Table of mean nearest-neighbour distance, ionisation energy and surface energy for films with (010) faces

The table below lists the mean nearest-neighbour distance, ionisation energy and surface energy of 8 films with (010) faces. All values were calculated with r2SCAN in VASP 6.6.1.

```
crystal           crystal structure    film  mean nearest-neighbour distance (Å)  ionisation energy (eV)  surface energy (J/m²)
CaF2(010)                    Pmc2_1  12.5 Å                                 2.25                     8.3                  0.788
ZrGeO4(010)                    Cmmm  10.0 Å                                 1.94                     7.2                  1.394
Ta2O5(010)                     Pmmn  13.0 Å                                 1.92                     5.9                  0.803
Zn2CdHg3Te6(010)                 Cm   6.7 Å                                 2.68                     5.6                  0.182
In3SbAsP(010)                    Cm   4.4 Å                                 2.57                     5.3                  0.443
Al5SbAs2P2(010)                Imm2   6.0 Å                                 2.42                     5.0                  0.900
AlIn2Sb3(010)                  Imm2  13.6 Å                                 2.74                     4.8                  0.463
GaIn2Sb2As(010)                Imm2  19.9 Å                                 2.63                     4.6                  0.479
```

The mean nearest-neighbour distance is largest for AlIn2Sb3(010) (2.74 Å). It is smallest for Ta2O5(010) (1.92 Å). Crystals with a larger mean nearest-neighbour distance tend to have a lower surface energy.

The tendency does not hold for ZrGeO4(010) and Ta2O5(010). Although the mean nearest-neighbour distance is larger for ZrGeO4(010), at 1.94 Å compared with 1.92 Å, its surface energy of 1.394 J/m² is higher than the 0.803 J/m² of Ta2O5(010). With a mean nearest-neighbour distance of 1.94 Å, ZrGeO4(010) is close to Ta2O5(010) at 1.92 Å. Its surface energy of 1.394 J/m², however, lies well apart from the 0.803 J/m² of Ta2O5(010).